Calculated minimum direct gaps for crystals that contain scandium

For this table we calculated the minimum direct gaps of 18 crystals that contain scandium, using G0W0@PBEsol as implemented in VASP. Structure relaxation was done in an earlier step, using r2SCAN. Keep in mind that the mean atomic mass comes from the chemical formula, not from the calculations.

| crystal | structure | minimum direct gap (eV) | mean atomic mass (u) |
|---|---|---|---|
| Sc3AlN4 | Pmmm | 1.3 | 27.23 |
| YScInN3 | I4mm | 1.5 | 48.45 |
| YScIn2N4 | Cm | 1.8 | 52.44 |
| ScGaIn2N4 | Cm | 2.2 | 50.04 |
| ScAlIn2N4 | Cm | 2.2 | 44.70 |
| Sc5GaN6 | P-6m2 | 2.4 | 31.55 |
| Sc3AlInN5 | Cm | 2.8 | 34.67 |
| Sc2AlIn3N6 | C2/m | 3.1 | 45.45 |
| ScAl2InN4 | P2/m | 3.2 | 33.72 |
| ScNbO4 | P-4m2 | 3.4 | 33.64 |
| ScAl2BiO6 | P4/mmm | 3.8 | 40.39 |
| ScAlO3 | cubic perovskite | 4.1 | 23.99 |
| Sc3InO6 | Pm | 4.2 | 34.57 |
| ScAlO3 | P4/mbm | 4.3 | 23.99 |
| Sc2AlInO6 | R3 | 5.6 | 32.77 |
| ScAlO3 | R-3c | 6.4 | 23.99 |
| ScAlO3 | C2/c | 6.4 | 23.99 |
| Na3ScF6 | Fm-3m | 9.5 | 22.79 |

The minimum direct gap spans from 1.3 eV for Sc3AlN4 up to 9.5 eV for Na3ScF6. There is a general trend in the table for the minimum direct gap to be smaller where the mean atomic mass is higher. The trend does not hold for Sc2AlIn3N6 and Sc3AlN4. Sc2AlIn3N6 has a higher mean atomic mass than Sc3AlN4 (45.45 u and 27.23 u). Its minimum direct gap of 3.1 eV is still larger than the 1.3 eV of Sc3AlN4. ScAl2BiO6 and Sc5GaN6 also go against the tendency: ScAl2BiO6 has the higher mean atomic mass of the two (40.39 u against 31.55 u), yet its minimum direct gap is larger (3.8 eV against 2.4 eV). The 9 crystals that contain nitrogen have a mean minimum direct gap of 2.3 eV. The others average 5.3 eV.